I calculated the density and mean nearest-neighbour distance of 11 crystals that contain tin with PET-OMat-S, running UPET, and set out the values in the table below. Unlike the other columns, the mean atomic mass requires no calculation of the kind described here, since it is fixed by the formula.

| crystal | density (g/cm³) | mean nearest-neighbour distance (Å) | mean atomic mass (u) |
|---|---|---|---|
| Si3SnO8 (C2) | 2.82 | 1.66 | 27.6 |
| MgSnO2 (Imma) | 4.16 | 2.07 | 43.8 |
| SiGe4Sn4C (Imm2) | 5.37 | 2.43 | 80.5 |
| Cu2HgSnS4 (I-42m) | 5.45 | 2.38 | 71.8 |
| SnPbSeS (Amm2) | 6.52 | 2.73 | 109.2 |
| SiGe2Sn3N8 (Cm) | 6.54 | 1.98 | 45.8 |
| CuSn3 (P6_3/mmc) | 6.95 | 2.77 | 104.9 |
| Hf3Ge2SnC2 (P3m1) | 8.44 | 2.38 | 102.9 |
| GaCu2Ag4Sn (Amm2) | 9.17 | 2.80 | 93.4 |
| NbSnBi (Cc) | 9.73 | 2.93 | 140.2 |
| PdPtSn2 (Pmn2_1) | 11.22 | 2.71 | 134.7 |

The largest mean nearest-neighbour distance in the table belongs to NbSnBi and the smallest to Si3SnO8. On the whole, crystals with a higher mean atomic mass also have a larger mean nearest-neighbour distance, although the rule is not without exceptions. Consider PdPtSn2 and GaCu2Ag4Sn. The mean atomic mass is 134.7 u for PdPtSn2 and 93.4 u for GaCu2Ag4Sn, so PdPtSn2 has the higher mean atomic mass. Its mean nearest-neighbour distance, however, is smaller: 2.71 Å, as against 2.80 Å.